**Nitrogen-doped crystals, change in volume per atom and distance to the site's neighbours**

We calculated change in volume per atom and distance to the site's neighbours for 18 nitrogen-doped crystals with PET-OMat-S, running UPET 0.3.1. The values follow.

| crystal | crystal structure | defect | change in volume (%) | mean distance to neighbours (Å) |
|---|---|---|---|---|
| HfTiO4 | I-4m2 | N-doped, cell of 30 atoms | 0.52 | 1.997 |
| Si3Sn2C5 | P3m1 | N-doped, cell of 30 atoms | -0.45 | 2.007 |
| MgZnO2 | P3m1 | N-doped, cell of 36 atoms | 0.41 | 1.997 |
| ZrHf2TiO8 | P-4m2 | N-doped, cell of 24 atoms | 0.49 | 2.002 |
| Ge | P6_3/mmc | N-doped, cell of 48 atoms | -2.30 | 2.145 |
| ZnSnO3 | R32 | N-doped, cell of 40 atoms | 0.28 | 2.107 |
| Ti3C2F | P-4m2 | N-doped, cell of 24 atoms | -0.83 | 2.181 |
| TiSiC2 | P6_3mc | N-doped, cell of 32 atoms | -0.68 | 1.949 |
| ZnHgSeS | P3m1 | N-doped, cell of 36 atoms | -3.45 | 2.060 |
| NaLuS2 | R-3m | N-doped, cell of 28 atoms | -2.09 | 2.690 |
| Al4C3 | R-3m | N-doped, cell of 28 atoms | -0.99 | 2.047 |
| ZrSiO4 | I4_1/amd | N-doped, cell of 36 atoms | 0.57 | 1.712 |
| SnS2 | Fd-3m | N-doped, cell of 24 atoms | -1.92 | 2.174 |
| TiSn3S8 | R-3m | N-doped, cell of 24 atoms | -2.20 | 2.076 |
| KY2CuS4 | Cmcm | N-doped, cell of 32 atoms | -2.57 | 2.504 |
| MoSi4C5 | P3m1 | N-doped, cell of 40 atoms | -0.36 | 2.006 |
| MgZn3O4 | Pmm2 | N-doped, cell of 32 atoms | 0.16 | 1.972 |
| Mg2SeS | F-43m | N-doped, cell of 32 atoms | -2.71 | 2.052 |

At the ends of the change in volume per atom range stand N-doped ZnHgSeS, with -3.45 %, and N-doped ZrSiO4, with 0.57 %. As a rule, though not in every case, the crystals with a larger distance to the site's neighbours have a smaller change in volume per atom. The tendency fails for N-doped Ti3C2F and N-doped Mg2SeS: distance to the site's neighbours 2.181 Å against 2.052 Å, change in volume per atom -0.83 % against -2.71 %. The crystal with the larger distance to the site's neighbours, N-doped Ti3C2F, has the larger change in volume per atom. Split by whether they contain sulfur, the crystals give mean changes in volume per atom of -2.49 % for the 6 that do and -0.27 % for the others.